### The degree of spin polarisation near the Fermi level and formation energy of crystals of space group Cmmm that contain fluorine

This table gives the degree of spin polarisation near the Fermi level and formation energy of 8 crystals of space group Cmmm that contain fluorine. The figures were calculated, using PBE within VASP.

```
crystal	degree of spin polarisation (%)	formation energy (eV/atom)
CrCuF4	99.3	-2.0427
FeNiF4	1.0	-1.8310
Cu2AgF4	95.5	-1.1650
Na2PrTe2F	95.6	-1.6837
MgFeF4	100.0	-2.7204
CrCoF4	100.0	-2.0064
NiCuF4	97.9	-1.6051
MgCuF4	100.0	-2.4945
```

The degree of spin polarisation near the Fermi level and the formation energy tend to move in opposite directions: a higher degree of spin polarisation near the Fermi level mostly goes with a lower formation energy. One case running against this is NiCuF4, whose degree of spin polarisation near the Fermi level (97.9 %) exceeds that of FeNiF4 (1.0 %) while its formation energy (-1.6051 eV/atom) is higher than that of FeNiF4 (-1.8310 eV/atom). Compare CrCuF4 and MgFeF4: their degrees of spin polarisation near the Fermi level are almost equal, at 99.3 % and 100.0 %, whereas their formation energies differ markedly, at -2.0427 eV/atom and -2.7204 eV/atom.